10 films that contain indium are listed below with their band gap, ionisation energy and electron affinity. All values were calculated with PW91 in SIESTA 5.4.2. All structures had been relaxed with PBEsol prior to the calculations.

| crystal | crystal structure | film | band gap (eV) | ionisation energy (eV) | electron affinity (eV) |
|---|---|---|---|---|---|
| In2O3(100) | C2/m | 17.4 Å | 0.78 | 6.40 | 5.63 |
| AlInSe3(11-20) | R3c | 13.3 Å | 0.88 | 5.89 | 5.01 |
| AlInP2(11-20) | R3m | 6.0 Å | 0.58 | 5.37 | 4.79 |
| AlIn2N3(100) | Cmc2_1 | 10.2 Å | 0.98 | 5.10 | 4.12 |
| Ga2In2As3P(010) | Cm | 8.2 Å | 1.22 | 5.01 | 3.79 |
| GaIn4Sb5(100) | Imm2 | 4.6 Å | 1.15 | 4.71 | 3.55 |
| AlIn2P3(100) | I-4m2 | 4.1 Å | 1.84 | 5.36 | 3.51 |
| ScZnInO4(11-20) | R3m | 3.4 Å | 2.52 | 5.92 | 3.40 |
| AlInSi2O7(001) | – | 9 Å, In at the surface | 2.19 | 4.98 | 2.79 |
| YSc2InN4(100) | I-4m2 | 11.6 Å | 1.00 | 3.50 | 2.50 |

Where the band gap is larger, the electron affinity is usually smaller. Compare AlIn2P3(100) and YSc2InN4(100): band gap 1.84 eV against 1.00 eV, electron affinity 3.51 eV against 2.50 eV. Despite the larger band gap, AlIn2P3(100) has the larger electron affinity. Of all entries, ScZnInO4(11-20) shows the largest band gap (2.52 eV) and AlInP2(11-20) the smallest band gap (0.58 eV).